**Computed mean nearest-neighbour distance and bulk modulus of selected crystals of two elements**

For 11 crystals of two elements, the mean nearest-neighbour distance and bulk modulus given here were calculated with LDA, using Quantum ESPRESSO.

```
crystal             mean nearest-neighbour distance (Å)  bulk modulus (GPa)
InSb (wurtzite)                                   2.788                  47
BaS (rock salt)                                   3.143                  51
RbC8 (P6/mmm)                                     1.605                 112
ScN (zinc blende)                                 2.078                 158
ZnO (wurtzite)                                    1.946                 163
Al2Ru (Fddd)                                      2.546                 189
TaP (I4_1md)                                      2.495                 228
TiTc (CsCl type)                                  2.635                 235
ScPt3 (Cu3Au type)                                2.771                 247
AlIr (CsCl type)                                  2.573                 261
NbN (WC type)                                     2.204                 354
```

The bulk modulus ranges from 47 GPa for InSb to 354 GPa for NbN. The mean nearest-neighbour distance does not follow the bulk modulus in any clear way here.